# Exercise: band gaps of crystals of space group P-4m2

This exercise uses calculated data for 14 crystals of space group P-4m2. The table gives band gaps, obtained with r2SCAN in GPAW. All crystal structures had been optimized with PBE before the calculations. One column is not a calculated result. The mean atomic mass follows from the formula of each crystal.

```
crystal,mean atomic mass (u),band gap (eV)
YTaO4,55.64,2.84
AlBP2,24.93,0.96
HfVO4,48.90,0.00
AlInAs2,72.91,0.97
Li2VTe2,64.00,0.00
Ba2Zr2N3F3,55.61,2.10
MgZnTe2,86.22,2.02
HfSnO4,60.20,2.33
HgCdTe2,142.05,0.25
AlInBi2,139.94,0.00
TiSiGe2,55.30,0.00
Li4Cu2GeSb,43.66,0.00
Hf4Ni3P8,75.86,0.00
ZnCdTe2,108.25,1.23
```

Now we compare the band gap with the mean atomic mass. In this table, no clear relation between them can be seen. Two crystals can match in the band gap and still differ in the mean atomic mass. For AlBP2 and AlInAs2 the band gaps are 0.96 eV and 0.97 eV. The mean atomic masses are 24.93 u and 72.91 u. We now average the band gap over two groups. For the 3 crystals that contain oxygen, the mean is 1.72 eV. For all others it is 0.68 eV.